### The elastic constant C12, elastic constant C33, Debye temperature and mean nearest-neighbour distance of crystals that contain aluminium

The table below lists the elastic constant C12, elastic constant C33, Debye temperature and mean nearest-neighbour distance of 10 crystals that contain aluminium. I calculated all values with SevenNet-0 in SevenNet.

```
crystal	structure	C12 (GPa)	C33 (GPa)	elastic Debye temperature (K)	mean nearest-neighbour distance (Å)
Rb2Al2SO3	R-3m	57.0	94.3	367	2.232
Al3Ga2As5	R3m	44.1	114.9	315	2.479
TiAl2Cu	P4/mmm	97.2	171.4	398	2.729
AlCo2Ag	P-6m2	135.5	173.8	336	2.566
Al5Ni3CuIr	P4mm	149.9	186.6	280	2.515
Ba2TaAlO6	P4/mmm	100.7	200.7	508	2.153
Sc2AlInO6	R3	148.5	240.9	579	1.997
Al4Ni2PtRu	R-3m	155.6	254.5	282	2.533
La2ScAlO6	R-3	137.6	258.3	401	2.046
LaScAl2O6	P-3m1	110.5	273.3	541	1.947
```

The Debye temperatures range from 280 K for Al5Ni3CuIr up to 579 K for Sc2AlInO6. As a rule of thumb, the mean nearest-neighbour distance and the Debye temperature pull in opposite directions here: where the mean nearest-neighbour distance is larger, the Debye temperature tends to be lower. The rule does not hold for TiAl2Cu compared with Al3Ga2As5. Its mean nearest-neighbour distance is larger (2.729 Å versus 2.479 Å), but its Debye temperature is higher (398 K versus 315 K). On average, the Debye temperature is 479 K for the 5 crystals that contain oxygen and 322 K for the rest.

Calculations like these cannot tell us whether all of these crystals can actually be made, and some of them exist only on paper.